For 10 films that contain antimony I computed the surface energy and mean nearest-neighbour distance with SevenNet-0. The calculations were carried out in SevenNet, and the table summarizes the results.

| crystal | crystal structure | film | surface energy (J/m²) | mean nearest-neighbour distance (Å) |
|---|---|---|---|---|
| GaAlSb2(010) | Pmc2_1 | 15.2 Å | 0.43 | 2.669 |
| Al4Sb3As(010) | Cm | 6.4 Å | 0.44 | 2.549 |
| BaPd2BiSb(010) | Pmm2 | 12.2 Å | 0.43 | 2.856 |
| ScNi2Sb(110) | Heusler | 6.5 Å | 0.63 | 2.555 |
| MnSb(11-20) | NiAs type | 8.2 Å | 0.88 | 2.586 |
| CaZrSb2(11-20) | R-3m | 8.4 Å | 0.73 | 2.943 |
| In3SbAsP(11-20) | P3m1 | 4.4 Å | 0.32 | 2.635 |
| AlGa2SbAs2(010) | Imm2 | 4.1 Å | 0.38 | 2.472 |
| Ga3SbAs2(010) | Imm2 | 12.3 Å | 0.56 | 2.504 |
| AlSb(110) | zinc blende | 10.9 Å | 0.46 | 2.668 |

I find the highest surface energy for MnSb(11-20) (0.88 J/m²) and the lowest surface energy for In3SbAsP(11-20) (0.32 J/m²). The surface energies and mean nearest-neighbour distances in the table do not vary together in any evident manner. Averaged over the 4 crystals that contain arsenic, the surface energy is 0.43 J/m². For the other crystals the mean is 0.59 J/m².